## Worked example: change in volume per atom and distance to the site's neighbours of point defects in crystals that contain cobalt

The table below lists the change in volume per atom and distance to the site's neighbours of 13 point defects in crystals that contain cobalt, all calculated with PBE in VASP.

\begin{tabular}{lrrrr}
\hline
crystal & crystal structure & defect & change in volume (\%) & mean distance to neighbours (Å) \\
\hline
AlCo3Pt2 & P2/m & 25\% Zn & -1.668 & 2.6079 \\
CoGe & P2\_13 & 25\% Cu & 4.160 & 2.6881 \\
Co3IrSi4 & R3 & 25\% Ge & 3.041 & 2.6501 \\
VCo2Sn & Heusler & 12.5\% Al & -1.510 & 2.4859 \\
Mg2CoO4 & spinel & Na-doped, cell of 28 atoms & 1.618 & 2.2482 \\
NbCo3 & P4/mmm & 4.17\% Pt, −2\% biaxial strain in the (001) plane & 0.698 & 2.6023 \\
Co2NiSi6 & P-3m1 & Ga-doped, cell of 36 atoms & 0.833 & 2.4078 \\
TaNbCo6 & P4/mmm & 4.17\% Cu & 0.470 & 2.5931 \\
Mn2Co3Ni3 & P-4m2 & 16.7\% Cu & 1.412 & 2.5288 \\
Fe3CoB4 & Pm & 6.25\% P & 2.253 & 1.9818 \\
Co4Si3Ge & R3 & As-doped, cell of 32 atoms & 0.138 & 2.5901 \\
V3Co & Pm-3n & Mn-doped, cell of 32 atoms & 0.144 & 2.5904 \\
Co3Ni2Pt2 & I4/mmm & 25\% Ag & 0.811 & 2.6849 \\
\hline
\end{tabular}

In this table the change in volume per atom and the distance to the site's neighbours show no clear relation to each other.